# Minimum direct gaps of crystals that contain strontium

For 17 crystals that contain strontium, the table gives the minimum direct gaps as GLLB-SC calculations in GPAW 26.7.0 yield them. Before these calculations, the crystal structures had been relaxed with LDA. The mean atomic mass in the table follows from the formula and not from the calculations.

| crystal | structure | minimum direct gap (eV) | mean atomic mass (u) |
|---|---|---|---|
| Sr2CaF6 | P-3m1 | 13.187 | 36.6 |
| SrTiO3 | P4mm | 4.307 | 36.7 |
| SrTiO3 | cubic perovskite | 4.335 | 36.7 |
| SrAs2O6 | P-31m | 6.675 | 37.1 |
| SrLi2GeS4 | I-42m | 3.664 | 37.8 |
| Sr2NbAlO6 | P4/mmm | 2.684 | 39.1 |
| BaSrTi2O6 | Fm-3m | 3.930 | 41.7 |
| Sr2ZnMoO6 | Fm-3m | 4.035 | 43.3 |
| SrTiSeO2 | Pmm2 | 2.324 | 49.3 |
| BaSrZr2O6 | Fm-3m | 6.391 | 50.3 |
| SrZrN2 | R-3m | 2.072 | 51.7 |
| Sr3MgPtO6 | R-3c | 4.426 | 52.6 |
| BaSrHfTiO6 | Pmm2 | 5.005 | 54.7 |
| BaSrCuBrO2 | R3m | 5.117 | 66.7 |
| Ba3SrTa2O9 | P-3m1 | 6.301 | 67.0 |
| SrHfN2 | R-3m | 2.175 | 73.5 |
| Sr2IBr3 | P-6m2 | 6.925 | 90.3 |

We find no clear connection between the minimum direct gap and the mean atomic mass among these crystals. SrZrN2 has the smallest minimum direct gap of the set and Sr2CaF6 the largest, with 2.072 eV and 13.187 eV.